# Table of formation energy and degree of spin polarisation near the Fermi level for crystals that contain chromium

LDA calculations in CP2K give the formation energy and degree of spin polarisation near the Fermi level of the 8 crystals that contain chromium listed here.

| crystal | structure | formation energy (eV/atom) | degree of spin polarisation (%) |
|---|---|---|---|
| CrAs | NiAs type | -0.149 | 21.55 |
| Cr2SbIBr2 | Pmm2 | -0.422 | 83.24 |
| CrHSe2 | Cmcm | -0.296 | 97.71 |
| Cr3TlB4 | Pmmm | -0.189 | 0.38 |
| Cr2SeI2O | Pmm2 | -0.758 | 95.84 |
| Cr2PIBr2 | Pmm2 | -0.466 | 99.05 |
| Cr2AsIBr2 | Pmm2 | -0.452 | 94.72 |
| Cr2BiIBr2 | Pmm2 | -0.396 | 84.30 |

In most cases, the crystals with the higher formation energy have the lower degree of spin polarisation near the Fermi level. One exception is CrHSe2. Its formation energy is higher than that of Cr2SbIBr2, -0.296 eV/atom against -0.422 eV/atom, but its degree of spin polarisation near the Fermi level is higher, 97.71 % against 83.24 %. In the series Cr2PIBr2 99.05 %, Cr2AsIBr2 94.72 %, Cr2SbIBr2 83.24 %, Cr2BiIBr2 84.30 %, one element moves down its group, but the degree of spin polarisation near the Fermi level does not change in one direction throughout. Such calculations leave open whether all of these crystals can be made. Several exist only on paper.